The following table gives 8 crystals of two elements together with their basal-plane product of resistivity and mean free path and density of states near the Fermi level, as obtained from r2SCAN calculations run in the unnamed plane-wave code. Keep in mind that a different method, PBEsol, was used to relax the crystal structures before these calculations were done.

| crystal | structure | basal-plane product of resistivity and mean free path (×10⁻¹⁶ Ω m²) | DOS within 0.2 eV of the Fermi level (states/eV per atom) |
|---|---|---|---|
| CuAu | P4/mmm | 7.5 | 0.291 |
| CoAs | NiAs type | 7.6 | 0.568 |
| AgW2 | CdI2 type | 9.3 | 0.686 |
| YTe | WC type | 12.0 | 1.285 |
| YGa2 | P6/mmm | 14.0 | 0.361 |
| Ta2Ag | CdI2 type | 14.5 | 0.663 |
| VGa2 | P6/mmm | 16.6 | 0.684 |
| PdS | NiAs type | 20.6 | 0.470 |

The basal-plane product of resistivity and mean free path ranges from 7.5 ×10⁻¹⁶ Ω m² for CuAu up to 20.6 ×10⁻¹⁶ Ω m² for PdS. We looked for a connection between basal-plane product of resistivity and mean free path and density of states near the Fermi level in these data but found none that is clear.